## Volume per atom and maximum zone-centre phonon frequency without LO shift for a set of crystals of space group Fm-3m

For 9 crystals of space group Fm-3m, volume per atom and maximum zone-centre phonon frequency without LO shift were calculated with SevenNet-0 using SevenNet 0.13.0. The results are given below.

| crystal | volume per atom (Å³) | max. phonon at Γ, no LO shift (cm⁻¹) |
|---|---|---|
| Sr2TiPbO6 | 13.82 | 772.17 |
| Ba2TiPbO6 | 14.68 | 644.00 |
| Ba2FeMoO6 | 14.05 | 744.63 |
| Sr2TiCrO6 | 11.87 | 697.55 |
| BaTi2SnO6 | 12.73 | 747.18 |
| TiSnPb2O6 | 13.27 | 765.83 |
| Sr2ZrHfO6 | 14.49 | 834.53 |
| Ca2TiPbO6 | 13.38 | 848.76 |
| SrNbRu2O6 | 11.86 | 736.02 |

Of all entries, Ba2TiPbO6 shows the largest volume per atom (14.68 Å³) and SrNbRu2O6 the smallest (11.86 Å³). In this table, volume per atom and maximum zone-centre phonon frequency without LO shift appear unrelated. Along the series Ca2TiPbO6 13.38 Å³, Sr2TiPbO6 13.82 Å³, Ba2TiPbO6 14.68 Å³, where one element moves down its group, the volume per atom rises at each step.